### Calculated band gap, electron affinity and ionisation energy for films with (110) faces

The table below gives the band gap, electron affinity and ionisation energy of 8 films with (110) faces, calculated with SCAN in VASP. The structures used here had already been relaxed with another method, PBE.

```
crystal        crystal structure                    film  band gap (eV)  electron affinity (eV)  ionisation energy (eV)
InAs(110)            zinc blende                   8.8 Å           0.97                    4.13                    5.10
PbS(110)               rock salt                  10.6 Å           0.21                    4.34                    4.55
KAg3Se2(110)                C2/m                   8.5 Å           2.17                    3.03                    5.20
Sn4PbTe5(110)             I4/mmm                   6.4 Å           0.64                    3.45                    4.09
HgTe(110)            zinc blende                   4.7 Å           1.26                    3.91                    5.16
SiGe(110)            zinc blende         6.0 Å, H-capped           1.82                    3.14                    4.96
In2SbAs(110)                   –  9 Å, As at the surface           0.64                    4.23                    4.87
AlN(110)             zinc blende                   7.8 Å           2.71                    2.99                    5.70
```

The band gap runs from 0.21 eV for PbS(110) up to 2.71 eV for AlN(110). In most cases, going to a crystal with a larger band gap brings a smaller electron affinity. InAs(110) and Sn4PbTe5(110) run against this: InAs(110) has the larger band gap (0.97 eV against 0.64 eV), yet its electron affinity is larger (4.13 eV against 3.45 eV).